Computed effective electron mass and band gap: crystals of four elements

VASP 6.6.1 calculations with TASK give the effective electron mass and band gap listed here for 16 crystals of four elements. The structures used here are HSE06 relaxations.

```
crystal              electron mass (mₑ)  band gap (eV)
HfGeN2O (Cc)                        2.1          4.969
LaYAl2O6 (P4/mmm)                   0.5          4.514
AlGaTeS2 (Imm2)                     0.5          2.982
Mg2SiGeO6 (C2/m)                    0.4          5.800
SrAlGaSe4 (P4/nbm)                  0.3          2.918
Al2CuAsSe2 (I-4m2)                  0.3          1.868
Al2CuAsTe2 (I-4m2)                  0.3          1.675
Ga2BAs2P (Imm2)                     0.3          0.859
CaInAgSe3 (Cm)                      0.3          1.462
AlCdNO (Pmc2_1)                     0.3          1.896
CsRbPb2Br6 (P4/mmm)                 0.3          3.072
MgInAgSe3 (Cm)                      0.2          1.391
ZnAlAsSe (R3m)                      0.2          2.887
Al2CuAuSe4 (I-4)                    0.2          1.720
YAlIn2N4 (Cmmm)                     0.2          1.369
In2Ag2TeSe3 (C2)                    0.1          1.025
```

Mg2SiGeO6 has the largest band gap in the table, 5.800 eV, and Ga2BAs2P the smallest, 0.859 eV. Crystals with a larger band gap mostly have a larger effective electron mass as well.

An exception: ZnAlAsSe has a larger band gap than Ga2BAs2P (2.887 eV against 0.859 eV), while its effective electron mass is smaller (0.2 mₑ against 0.3 mₑ). Split by whether they contain oxygen, the crystals give mean band gap values of 4.295 eV (4 crystals) and 1.936 eV (the rest).